The mean nearest-neighbour distance and formation energy in this table came from PBE+D3(BJ) calculations run in GPAW, one for each of the 10 crystals of space group P-3m1.

| crystal | mean nearest-neighbour distance (Å) | formation energy (eV/atom) |
|---|---|---|
| Ta4MoS8 | 2.464 | -1.105 |
| Mo2Se3S | 2.485 | -0.761 |
| Nb2Se3S | 2.547 | -0.935 |
| AlB2As3 | 2.082 | 0.226 |
| Hf3Ti2Te10 | 2.821 | -0.766 |
| Pt3SnS8 | 2.415 | -0.492 |
| Ti5Se8S2 | 2.505 | -1.186 |
| Ti2TaSe2S4 | 2.454 | -1.242 |
| ZrTe2O8 | 1.835 | -1.451 |
| ZrPtSe2S2 | 2.537 | -0.892 |

For mean nearest-neighbour distance, the range ran from 1.835 Å for ZrTe2O8 up to 2.821 Å for Hf3Ti2Te10. Knowing the mean nearest-neighbour distance of a crystal in this set told us little about its formation energy. For Pt3SnS8 and Ti2TaSe2S4 the mean nearest-neighbour distance was practically the same (2.415 Å and 2.454 Å), while the formation energy was not, with -0.492 eV/atom for Pt3SnS8 and -1.242 eV/atom for Ti2TaSe2S4.